This section reports shortest interatomic distance and band gap of 7 crystals of three elements, computed with PBEsol in the unnamed code. Mean atomic masses follow from the formula of each crystal and are not results of the calculations.

```
crystal                     mean atomic mass (u)  shortest distance (Å)  band gap (eV)
MnTlF3 (Pm-3m)                              63.3                   2.12           2.32
Mo5SiB2 (I4/mcm)                            66.2                   2.06           0.00
Cs2CaBr4 (I4/mmm)                           89.4                   2.81           4.36
CsCaBr3 (cubic perovskite)                  82.5                   2.82           4.40
Cu3SbSe4 (I-42m)                            78.5                   2.37           0.00
K3MoF6 (Fm-3m)                              32.7                   2.04           1.28
AlBiO3 (R3c)                                56.8                   1.88           2.84
```

Crystals with a larger shortest interatomic distance tend to have a higher mean atomic mass as well, though not in every case. MnTlF3 and Mo5SiB2 do not follow this tendency. MnTlF3 has the larger shortest interatomic distance (2.12 Å against 2.06 Å), but its mean atomic mass (63.3 u) is lower than that of Mo5SiB2 (66.2 u). The shortest interatomic distance ranges from 1.88 Å for AlBiO3 to 2.82 Å for CsCaBr3.